### Point defects in crystals that contain silicon: change in volume per atom and distance to the site's neighbours

This page collects change in volume per atom and distance to the site's neighbours for 8 point defects in crystals that contain silicon. All values come from MACE-MPA-0 calculations in MACE 0.3.16.

```
crystal,crystal structure,defect,change in volume (%),mean distance to neighbours (Å)
Si3Ge3N8,P-6,"S-doped, cell of 42 atoms",2.6,2.156
NbSiC2,R3m,"P-doped, cell of 28 atoms",2.1,2.252
Ni3Si,R-3m,"4.17% Au, +1.2% biaxial strain in the (111) plane",1.4,2.571
Co2NiSi6,P-3m1,25% Fe,0.2,2.328
SiC,R3m,3.12% Ga,0.6,2.003
Si9Sn,R3m,"Al-doped, cell of 40 atoms",-1.2,2.432
SiO2,C2,12.5% Al,3.8,1.748
HfTi3Si8,C222,"V-doped, cell of 24 atoms",-1.0,2.676
```

The table shows a tendency for change in volume per atom to fall where distance to the site's neighbours rises. Compare P-doped NbSiC2 with SiC with 3.12% Ga: P-doped NbSiC2 has the larger distance to the site's neighbours, 2.252 Å against 2.003 Å, while its change in volume per atom of 2.1 % is larger than the 0.6 % of SiC with 3.12% Ga. At the top of the range for distance to the site's neighbours stands V-doped HfTi3Si8 with 2.676 Å. At the bottom stands SiO2 with 12.5% Al with 1.748 Å.